**Crystals that contain cobalt: volume per atom, density of states near the Fermi level and maximum atomic spin moment**

For 7 crystals that contain cobalt, the table gives the volume per atom, density of states near the Fermi level and maximum atomic spin moment as calculated with r2SCAN+rVV10 in VASP.

\begin{tabular}{lrrr}
\hline
crystal & volume per atom (Å³) & DOS within 0.2 eV of the Fermi level (states/eV per atom) & max. spin moment of an atom (μB) \\
\hline
FeCo3Ni3Pt (P4mm) & 11.4 & 0.9 & 2.96 \\
FeCoNi2 (Heusler) & 11.1 & 0.8 & 3.07 \\
FeCo2Ni (C2/m) & 10.9 & 0.8 & 2.88 \\
MnFeCo3Ni3 (P4mm) & 11.1 & 0.6 & 3.58 \\
CoCu (WC type) & 11.2 & 0.5 & 1.88 \\
FeCoB2 (P2\_1/m) & 7.8 & 0.5 & 1.70 \\
TiCo2Ge (Heusler) & 12.2 & 0.2 & 1.17 \\
\hline
\end{tabular}

On the whole, the maximum atomic spin moment is larger where the density of states near the Fermi level is higher. Not all crystals follow this. FeCo3Ni3Pt has a higher density of states near the Fermi level than MnFeCo3Ni3 (0.9 states/eV per atom against 0.6 states/eV per atom) but a smaller maximum atomic spin moment (2.96 μB against 3.58 μB). Averaged over the 4 crystals that contain nickel, the maximum atomic spin moment is 3.12 μB. For the others it is 1.58 μB.